Crystals that contain indium compared by elastic constant C44, elastic constant C11 and density

Here are 12 crystals that contain indium, each with its elastic constant C44, elastic constant C11 and density. None of these numbers is measured. They come from MACE-MPA-0+D3(BJ) calculations that I ran in MACE.

| crystal | structure | C44 (GPa) | C11 (GPa) | density (g/cm³) |
|---|---|---|---|---|
| AlInBi2 | F-43m | 13.5 | 48 | 6.70 |
| Sr2InSbO6 | P4/mmm | 43.3 | 270 | 6.06 |
| Y2Sc2InN5 | I4mm | 129.9 | 372 | 5.82 |
| Ga3In5Te8 | P3m1 | 10.4 | 55 | 5.70 |
| In8As7P | I-42m | 32.7 | 75 | 5.40 |
| Ga7InSe8 | P3m1 | 12.3 | 83 | 5.07 |
| InAlSb2 | P-4m2 | 28.6 | 86 | 5.06 |
| Sc2GaInO6 | P-6m2 | 80.3 | 254 | 5.05 |
| In2SeS | P-6m2 | 14.3 | 77 | 4.92 |
| Al4InSb4P | I-4 | 35.2 | 88 | 4.46 |
| Sc2GaInS6 | P-3m1 | 23.5 | 93 | 3.52 |
| Na2InH4ClO4 | P4/nmm | 17.5 | 36 | 2.71 |

Knowing the density of a crystal in this table does not help much in guessing its elastic constant C11. The densities range from 2.71 g/cm³ for Na2InH4ClO4 up to 6.70 g/cm³ for AlInBi2.